The table below lists effective electron mass and effective hole mass for 12 crystals of space group R32. These are calculated values, obtained with r2SCAN using VASP 6.6.1. For the structures themselves, a relaxation with PBEsol was done first, and these calculations start from it. The mean atomic mass in the table is not a calculated result. It follows directly from the formula.

```
crystal    electron mass (mₑ)  mean atomic mass (u)  hole mass (mₑ)
SrLa2TiO6                1.18                 50.93           3.754
Sc2SnPbO6                1.50                 51.18           3.164
Y2SnPbO6                 2.90                 59.97           2.799
Sc2ZrPbO6                0.76                 48.43           2.765
LaIn2BiO6                0.65                 67.35           2.076
ZnSnO3                   0.22                 46.42           1.654
SrTiAl2O6                1.52                 28.54           1.353
BaHfAl2O6                0.59                 46.58           1.080
BaTiAl2O6                1.07                 33.52           1.004
LuYAl2O6                 1.22                 41.38           0.929
LaLuSc2O6                0.75                 49.98           0.835
SnPbBi2O6                2.07                 83.99           0.372
```

For these crystals, knowing the effective electron mass does not help much in guessing the mean atomic mass. A similar effective electron mass does not mean a similar mean atomic mass. Sc2SnPbO6 has 1.50 mₑ and SrTiAl2O6 has 1.52 mₑ, yet the mean atomic masses are 51.18 u and 28.54 u. At the top end of the effective electron mass column sits Y2SnPbO6 with 2.90 mₑ. At the bottom end sits ZnSnO3 with 0.22 mₑ.